The table lists the minimum direct gap, formation energy and mean nearest-neighbour distance of 10 crystals that contain nitrogen, calculated with r2SCAN+rVV10 in VASP.

| crystal | structure | minimum direct gap (eV) | formation energy (eV/atom) | mean nearest-neighbour distance (Å) |
|---|---|---|---|---|
| ScB2N3 | Cmcm | 0.66 | -1.0769 | 1.567 |
| GaB2N3 | Cmcm | 3.05 | -0.8420 | 1.504 |
| Ga2BrN | P-6m2 | 0.93 | -0.2843 | 2.271 |
| AlBN2 | P-62m | 3.27 | -1.1152 | 1.550 |
| GaInN2 | P-62m | 0.60 | 0.0566 | 1.896 |
| CuAgSi4N6 | P-6m2 | 0.62 | -0.6770 | 1.740 |
| Al2PN | Amm2 | 0.65 | -0.5908 | 1.929 |
| B3AsN2 | P-6m2 | 0.27 | 0.3737 | 1.667 |
| AlB2N3 | P-3m1 | 1.04 | -0.6781 | 1.588 |
| B3SbN2 | R32 | 1.29 | -0.4088 | 1.588 |

Crystals with a higher formation energy mostly have a smaller minimum direct gap. The tendency does not hold for Ga2BrN and CuAgSi4N6. Although Ga2BrN has the higher formation energy of the two (-0.2843 eV/atom, -0.6770 eV/atom), its minimum direct gap of 0.93 eV is larger than the 0.62 eV of CuAgSi4N6. B3SbN2 and ScB2N3 are a further exception. B3SbN2 has the higher formation energy (-0.4088 eV/atom against -1.0769 eV/atom), yet its minimum direct gap of 1.29 eV is larger than that of ScB2N3, which is 0.66 eV.